The table lists 12 films with (010) faces with their electron affinity and minimum direct gap. We calculate all values with vdW-DF-cx in SIESTA. Before these calculations we relax all structures with PBEsol.

```
crystal          crystal structure    film  electron affinity (eV)  minimum direct gap (eV)
ZrO2(010)                   P2_1/c  10.4 Å                    1.24                      2.3
NbNO(010)                   P2_1/c   5.0 Å                    2.15                      1.0
ZrS2(010)                   P2_1/c   9.5 Å                    3.18                      1.0
Sc2AlN3(010)                  C2/c   9.3 Å                    3.18                      1.2
Ga3AsPN(010)                    Cm   3.7 Å                    3.46                      2.3
In2Ag3BiO6(010)               C2/m  15.3 Å                    3.48                      1.7
MgZnO2(010)                   C2/m   7.5 Å                    3.49                      1.0
HfTiO4(010)               P2_12_12   7.6 Å                    3.73                      2.6
Ga4SbAs3(010)                   Cm  10.2 Å                    3.77                      1.1
GaAgTeSe(010)                   Cc   8.6 Å                    3.87                      1.4
ZnGeN2(010)                 Pna2_1  12.8 Å                    4.18                      1.7
TaVO5(010)                  P2_1/m   9.3 Å                    5.08                      1.1
```

At the top of the electron affinity scale stands TaVO5(010), with 5.08 eV. At the bottom stands ZrO2(010), with 1.24 eV. The minimum direct gap neither rises nor falls in any clear way with the electron affinity here.